Crystals that contain zinc and their calculated Debye temperature, shear modulus and band gap

The table below lists the Debye temperature, shear modulus and band gap of 6 crystals that contain zinc. All values were calculated with vdW-DF-cx in SIESTA.

| crystal | elastic Debye temperature (K) | shear modulus (GPa) | band gap (eV) |
|---|---|---|---|
| ZnO (P4_2/mnm) | 385.34 | 38 | 0.962 |
| ZnAg2SnS4 (I-42m) | 217.69 | 16 | 0.190 |
| ZnO (wurtzite) | 367.53 | 35 | 0.919 |
| Cu2ZnSnS4 (I-42m) | 307.57 | 28 | 0.000 |
| CaZnTe2 (R-3m) | 218.16 | 21 | 0.516 |
| ZnO (zinc blende) | 405.03 | 43 | 0.812 |

In most cases, a larger band gap goes together with a higher shear modulus. A comparison of ZnO (P4_2/mnm) with ZnO (zinc blende) runs against this tendency: ZnO (P4_2/mnm) has a larger band gap (0.962 eV against 0.812 eV), and yet its shear modulus, 38 GPa, is lower than the 43 GPa of ZnO (zinc blende). Of all entries, ZnO (P4_2/mnm) shows the largest band gap, at 0.962 eV, while Cu2ZnSnS4 shows the smallest band gap, at 0.000 eV. If the table is split into the 3 crystals that contain oxygen and the others, the mean band gap is 0.898 eV for the first group and 0.235 eV for the second.